The table lists the outward shift of the neighbours and gap between filled and empty levels of 7 tellurium vacancies in crystals that contain tellurium, calculated with PBE in VASP.

```
crystal,crystal structure,defect,mean outward shift of neighbours (Å),gap between filled and empty levels (eV)
MgTe,P6_422,"Te vacancy, cell of 23 atoms",-0.33,0.62
Pb2TeS,R-3m,"Te vacancy, cell of 27 atoms",-0.09,0.31
Bi2Sb2Te3Se3,–,"Te vacancy (next to 3 Sb), sheet, cell of 19 atoms",-0.06,0.20
ZnCdTe2,P3m1,"Te vacancy (next to 1 Cd and 3 Zn), cell of 35 atoms",-0.05,0.89
ScBi2SbTe4Se2,–,"Te vacancy (next to 1 Sb and 2 Sc), sheet, cell of 19 atoms",-0.05,0.39
GeSnSb4Te8,P1,"Te vacancy (site 3 of 8), cell of 27 atoms",-0.02,0.00
ZnCd2Te3,P3m1,"Te vacancy (site 4 of 6), cell of 35 atoms",0.03,0.73
```

Among the listed crystals, the outward shift of the neighbours of the Te vacancy in ZnCd2Te3 is largest and that of the Te vacancy in MgTe is smallest, with 0.03 Å and −0.33 Å respectively. No clear relation between the outward shift of the neighbours and the gap between filled and empty levels is seen in this table.